Ionisation energy and electron affinity of films with (11-20) faces

Below are the ionisation energy and electron affinity of 14 films with (11-20) faces. None of these numbers are measured. They come from PBE calculations done in CP2K.

```
crystal            crystal structure                    film  ionisation energy (eV)  electron affinity (eV)
SnPb4Se5(11-20)                 R-3m                   8.7 Å                    4.57                    3.64
Al2GaSb3(11-20)                 P3m1                   4.4 Å                    5.13                    3.80
GaInSbAs(11-20)                  R3m                   4.4 Å                    5.01                    3.79
BN(11-20)                   wurtzite                   6.4 Å                    6.57                    2.94
Ga4InAs5(11-20)                  R3m                   6.2 Å                    4.87                    4.44
SiGe2Sn(11-20)                  P3m1         8.3 Å, H-capped                    4.40                    3.14
MgSnAs2(11-20)                   R3m                   4.3 Å                    5.56                    4.25
SrCaTeS(11-20)                   R3m                  11.0 Å                    4.16                    2.55
YAlO3(11-20)                    R-3c                   8.0 Å                    6.52                    2.63
NaCr2AgSe4(11-20)                  –  8 Å, Ag at the surface                    5.05                    4.95
K2NaCl3(11-20)                 P-3m1                   4.3 Å                    6.08                    1.58
ZnHgTeSe(11-20)                  R3m                   6.6 Å                    5.27                    3.99
Ga5As2P3(11-20)                  R3m                   4.0 Å                    5.53                    3.74
Ba2SO(11-20)                    P3m1                   6.9 Å                    3.65                    1.62
```

For these crystals, knowing the electron affinity does not help much in guessing the ionisation energy.